Table of effective hole mass and Poisson's ratio for crystals of four elements

For each of 11 crystals of four elements, the effective hole mass and Poisson's ratio were calculated with PBEsol in VASP and entered in the table below.

```
crystal     structure  hole mass (mₑ)  Poisson's ratio
Mg2HgTe2S        P3m1           0.187            0.356
SrCaC2O6          R-3           2.511            0.339
MgPb2SeS2      I4/mmm           0.358            0.331
GaCu2BS4        I-42m           0.385            0.307
Zn4TeSe2S        Pmm2           0.233            0.303
K4CdAsP           R3m           2.003            0.289
HfSiSn2O8        Cmmm           1.763            0.284
Al2GaInSb4      I-42m           0.092            0.273
YScIn2N4          R3m           0.413            0.254
Ba2ZrSnO6      P4/mmm           1.176            0.248
Sr2SiGeO6        Pmma           1.061            0.214
```

Whether the Poisson's ratio is high or low tells little about the effective hole mass of these crystals. Averaged over the 4 crystals that contain sulfur, the Poisson's ratio is 0.324, against 0.272 for the others. The highest Poisson's ratio belongs to Mg2HgTe2S (0.356) and the lowest to Sr2SiGeO6 (0.214).